In the following table, 17 crystals of four elements are compared by their density, elastic constant C44 and mean nearest-neighbour distance, as calculated with PET-OMAD-S in UPET. The chemical formula fixes the mean atomic mass, so this quantity requires no calculation.

```
crystal,density (g/cm³),mean atomic mass (u),C44 (GPa),mean nearest-neighbour distance (Å)
MgAl2GeN4 (I-4),3.875,25.87,137.2,1.9089
B3SbAsP (P3m1),5.047,43.35,85.8,2.0416
TiTaVC3 (I4mm),8.808,52.63,136.0,2.0797
HfTiVN3 (P-3m1),9.110,53.22,174.7,2.1157
TaNbVN3 (P3m1),10.198,61.14,196.6,2.1472
Ga3AsPN (P3m1),5.109,54.85,39.0,2.1786
Zr2Ta2CN (P3m1),10.761,95.06,58.1,2.2028
Sc2Zn2P2C (P-6m2),4.224,42.09,38.6,2.2316
GaInCu2S4 (I-42m),4.693,54.98,39.5,2.3030
AlGa2BAs4 (P3m1),4.845,59.62,36.9,2.3093
Ga4SbAs2P (R3m),5.161,72.68,31.5,2.4408
Al3Ga3Sb2As4 (P3m1),4.658,69.44,30.1,2.4878
GeSn2Pb4C (P3m1),7.612,143.86,9.2,2.5796
GaIn2Sb2P (I-4m2),5.415,95.64,32.5,2.6169
ZnAg2GeTe4 (I-4),6.021,108.02,22.5,2.6572
CdPtTeSe (P4/mmm),9.845,128.52,12.5,2.7798
NaLiLa2Se4 (P4/mmm),4.834,77.95,10.8,2.9319
```

Of the crystals listed, TaNbVN3 has the highest elastic constant C44, at 196.6 GPa, and GeSn2Pb4C has the lowest, at 9.2 GPa. Crystals with a higher elastic constant C44 generally have a smaller mean nearest-neighbour distance. The tendency does not hold for TaNbVN3 and B3SbAsP: TaNbVN3 has the higher elastic constant C44 of the two, 196.6 GPa against 85.8 GPa, but its mean nearest-neighbour distance, 2.1472 Å, is larger than that of B3SbAsP, 2.0416 Å. The 3 crystals that contain vanadium have a mean elastic constant C44 of 169.1 GPa, compared with 41.7 GPa for the rest.